This table holds calculated values of the density and volume per atom for 11 crystals of space group I4/mmm. The calculations were done in VASP at the r2SCAN+rVV10 level.

```
crystal   density (g/cm³)  volume per atom (Å³)
Li2PtH4               5.5                  9.25
Sc2InN3               5.8                 11.83
Al2SeO2               4.5                 12.23
Na2PtH4               4.7                 12.44
HfCo2Si2              9.0                 12.97
Ti2Pd                 7.1                 15.82
MoAs2                 8.5                 15.98
K2PtH4                3.7                 17.68
Rb2PtH4               4.3                 20.24
BaRu2As2              7.7                 21.22
InCl                  3.8                 32.84
```

InCl has the largest volume per atom of the table, 32.84 Å³. At the other end is Li2PtH4, with 9.25 Å³. For this set of crystals, the volume per atom and the density vary without any clear link between them. To obtain the density in g/cm³, take the mean atomic mass in u, divide it by the volume per atom in Å³, and multiply by 1.6605. For Li2PtH4 9.25 Å³, Na2PtH4 12.44 Å³, K2PtH4 17.68 Å³, Rb2PtH4 20.24 Å³, which differ only in one element from the same group, the volume per atom increases from each crystal to the next.